The table below lists the minimum direct gaps of 10 crystals of space group P2/m that contain nitrogen, calculated with G0W0@PBE in VASP 6.6.1. The geometries were taken from an earlier relaxation carried out with PBEsol. The column for mean atomic mass is computed from the formula of each crystal and is independent of the method used.

| crystal | mean atomic mass (u) | minimum direct gap (eV) |
|---|---|---|
| YScIn2N4 | 52.4 | 3.0 |
| YAl2InN4 | 39.2 | 2.3 |
| YGa2InN4 | 49.9 | 0.6 |
| ScAl2InN4 | 33.7 | 3.2 |
| Sc2GaInN4 | 41.3 | 3.0 |
| Y2AlGaN4 | 41.3 | 1.8 |
| YSc2AlN4 | 32.7 | 0.9 |
| YSc2GaN4 | 38.1 | 1.2 |
| Y2ScGaN4 | 43.6 | 1.1 |
| Y2ScInN4 | 49.2 | 1.5 |

No clear relation between the minimum direct gap and the mean atomic mass can be seen in this table. The minimum direct gap ranges from 0.6 eV for YGa2InN4 to 3.2 eV for ScAl2InN4. Averaged over the 6 crystals that contain indium, the minimum direct gap is 2.3 eV. For the others, the average is 1.2 eV.

It should be borne in mind that these calculations do not show whether every crystal listed can be made. Some are known only as hypothetical structures.